Crystals that contain niobium: density and minimum optical phonon frequency

Listed below are the density and minimum optical phonon frequency of 14 crystals that contain niobium, as calculated in MACE 0.3.16 with MACE-MPA-0.

| crystal | structure | density (g/cm³) | min. optical phonon at Γ (cm⁻¹) |
|---|---|---|---|
| Ta3NbSe10 | P4mm | 4.2 | -62.49 |
| SrNb2O6 | P4/mmm | 4.8 | -142.45 |
| SrMgNb2O6 | P4/mmm | 4.9 | -195.45 |
| Nb2SnO6 | R3 | 5.1 | -60.59 |
| BaCaNb2O6 | Imm2 | 5.6 | -55.24 |
| BaSrNbO4 | I4mm | 5.7 | 35.51 |
| Zr2NbSnO8 | Amm2 | 6.1 | -75.79 |
| NbV3C4 | P4/mmm | 6.3 | 138.40 |
| LuNbO4 | I4_1/amd | 6.4 | 42.02 |
| Nb2MnCrP2 | Pmn2_1 | 7.4 | 136.23 |
| NbIr2RuO8 | Cmmm | 8.6 | 47.05 |
| Nb2PtSi2 | Immm | 9.6 | 98.75 |
| Ta3Nb3Ga2 | Pmm2 | 11.6 | 50.24 |
| Ta4NbW3C4 | Pm | 14.7 | 76.36 |

The minimum optical phonon frequency and the density tend to increase together: crystals with a higher minimum optical phonon frequency mostly show a higher density. NbV3C4 departs from this tendency: its minimum optical phonon frequency is higher than that of Ta3Nb3Ga2 (138.40 cm⁻¹ against 50.24 cm⁻¹), yet its density is lower (6.3 g/cm³ against 11.6 g/cm³). In the table of phonon frequencies, negative values denote imaginary frequencies. Their presence indicates that the structure is not stable in this form.